This table collects calculated band gaps for 15 crystals of space group Pbam, obtained with HSE06@PBE as implemented in GPAW. With PBEsol, the crystal structures had been relaxed prior to the calculations reported here. From the formula alone follows the mean atomic mass, so this column is not a calculated result.

| crystal | mean atomic mass (u) | band gap (eV) |
|---|---|---|
| Na2MgCl4 | 30.30 | 6.4 |
| Na2CdCl4 | 42.88 | 5.1 |
| Ta2O5 | 63.13 | 4.8 |
| BaTa2O6 | 66.14 | 4.7 |
| Mg2SnO4 | 33.05 | 4.6 |
| Nb2O5 | 37.97 | 4.4 |
| Zn2SiO4 | 31.83 | 4.2 |
| Al4Bi2O9 | 44.66 | 4.0 |
| Al2Ga2Bi2O9 | 50.36 | 3.9 |
| K4PbI6 | 102.27 | 3.9 |
| Cs2HgS2 | 106.11 | 3.3 |
| Cs2HgSe2 | 124.87 | 2.8 |
| Cs2HgTe2 | 144.32 | 2.6 |
| Al2Ga2Bi2S9 | 59.99 | 2.2 |
| Nb2Pd3Se8 | 87.45 | 1.0 |

The band gap ranges from 1.0 eV for Nb2Pd3Se8 to 6.4 eV for Na2MgCl4. There is a tendency for the band gap to be smaller where the mean atomic mass is higher. This does not hold for Ta2O5 and Zn2SiO4. The mean atomic mass of Ta2O5 is higher (63.13 u against 31.83 u), while its band gap is larger (4.8 eV against 4.2 eV). The 3 crystals that contain mercury have a mean band gap of 2.9 eV, while the others average 4.1 eV.